The volume per atom, density and minimum direct gap of crystals of space group P-4m2, calculated

Calculated values of volume per atom, density and minimum direct gap follow for 10 crystals of space group P-4m2. Method: r2SCAN+D3(BJ). Program: GPAW. The mean atomic mass comes from the formula, not from the calculations.

```
crystal     volume per atom (Å³)  density (g/cm³)  minimum direct gap (eV)  mean atomic mass (u)
AlBN2                       8.02              3.4                    3.656                    16
Ga3CuP2S2                  19.41              4.3                    1.075                    50
Ga3CuP2Se2                 20.91              4.9                    0.881                    62
Al2AsP                     21.46              3.1                    1.806                    40
LiCuBr2                    22.33              4.3                    2.204                    58
Ga3CuP2Te2                 23.30              5.3                    0.635                    74
Ga2SbAs                    25.37              5.5                    0.386                    84
Cd2SeS                     26.55              5.3                    1.239                    84
ZnCdTe2                    30.94              5.8                    1.449                   108
HgCdTe2                    34.61              6.8                    0.406                   142
```

The tendency is for the volume per atom to be larger in crystals whose mean atomic mass is higher. One exception: Ga3CuP2S2 has a higher mean atomic mass than Al2AsP, 50 u against 40 u, but a smaller volume per atom, 19.41 Å³ against 21.46 Å³. The 3 crystals that contain cadmium have a mean volume per atom of 30.70 Å³. The others average 20.11 Å³. The volume per atom increases step by step in Ga3CuP2S2 19.41 Å³, Ga3CuP2Se2 20.91 Å³, Ga3CuP2Te2 23.30 Å³, a series in which one element descends one group. The volume per atom ranges from 8.02 Å³ for AlBN2 to 34.61 Å³ for HgCdTe2.